### Crystals of space group R3 and their calculated effective hole mass, minimum direct gap and volume per atom

This table reports calculated effective hole mass, minimum direct gap and volume per atom for 13 crystals of space group R3. The calculations used LDA in SIESTA.

```
crystal,hole mass (mₑ),minimum direct gap (eV),volume per atom (Å³)
PtIClO8,2.412,0.41,13.6
Li7TaSe6,0.358,0.75,18.9
ScAlGa2Se6,0.801,0.86,21.4
Li7TaS6,0.428,1.12,16.3
In3BiO6,2.196,2.22,13.4
Mg6TeSe5,0.561,2.35,27.0
Ga3In3WO12,4.535,2.41,11.1
AlGa2InO6,1.601,2.98,10.0
Al3Ga3WO12,2.134,3.10,9.4
AlGa3O6,1.456,3.66,9.2
Li7NbO6,1.159,3.99,8.9
Li7TaO6,1.129,4.70,8.9
Al3GaO6,1.778,5.13,8.6
```

In most cases, the minimum direct gap is smaller where the volume per atom is larger. The tendency does not hold for Mg6TeSe5 relative to PtIClO8: with 27.0 Å³ against 13.6 Å³, Mg6TeSe5 has the larger volume per atom, but its minimum direct gap of 2.35 eV is larger than that of PtIClO8, 0.41 eV.